## Calculated isotopically pure lattice thermal conductivity at 300 K and Young's modulus for crystals that contain arsenic

The values in the following table are the isotopically pure lattice thermal conductivity at 300 K and Young's modulus of 16 crystals that contain arsenic. I obtained them from PET-OMAD-S calculations carried out in UPET.

\begin{tabular}{lrrr}
\hline
crystal & structure & lattice thermal conductivity at 300 K, single isotopes (W/(m K)) & Young's modulus (GPa) \\
\hline
Ga4SbAsP2 & I-42m & 23.43 & 98.4 \\
AlAs & zinc blende & 63.84 & 92.9 \\
Al2InAsP2 & Cm & 19.72 & 90.2 \\
CaMg2As2 & P-3m1 & 5.33 & 87.4 \\
AlGa3Sb2As2 & Cmm2 & 20.70 & 81.3 \\
Al2InAs3 & I-4m2 & 16.58 & 78.3 \\
In4AsP3 & P-43m & 40.05 & 77.4 \\
GaInAs2 & P-4m2 & 15.74 & 75.0 \\
GaIn3As4 & P-43m & 13.06 & 69.6 \\
Ga5Sb4As & R3m & 16.56 & 69.3 \\
In4SbAsP2 & I-42m & 13.84 & 66.3 \\
AlGa3Bi2As2 & Cmm2 & 7.96 & 63.6 \\
In2CuAsS2 & I-4m2 & 6.86 & 61.8 \\
In6Sb2AsP3 & P3m1 & 6.17 & 59.3 \\
Ca2AsBr & R-3m & 1.54 & 49.7 \\
Ca2AsI & R-3m & 1.78 & 48.0 \\
\hline
\end{tabular}

On the whole, the Young's modulus is higher where the isotopically pure lattice thermal conductivity at 300 K is higher. Compare Ga5Sb4As and CaMg2As2. Although the isotopically pure lattice thermal conductivity at 300 K of Ga5Sb4As (16.56 W/(m K)) is higher than that of CaMg2As2 (5.33 W/(m K)), the Young's modulus of Ga5Sb4As (69.3 GPa) is lower than that of CaMg2As2 (87.4 GPa).

Another case that does not fit is In4AsP3 compared with Al2InAsP2. With 40.05 W/(m K) against 19.72 W/(m K), In4AsP3 has the higher isotopically pure lattice thermal conductivity at 300 K, and still its Young's modulus of 77.4 GPa is lower than the 90.2 GPa I obtain for Al2InAsP2. I find the highest isotopically pure lattice thermal conductivity at 300 K for AlAs and the lowest for Ca2AsBr, at 63.84 W/(m K) and 1.54 W/(m K) respectively. A mean isotopically pure lattice thermal conductivity at 300 K of 2.88 W/(m K) for the 3 crystals that contain calcium stands against a mean of 20.35 W/(m K) for all others.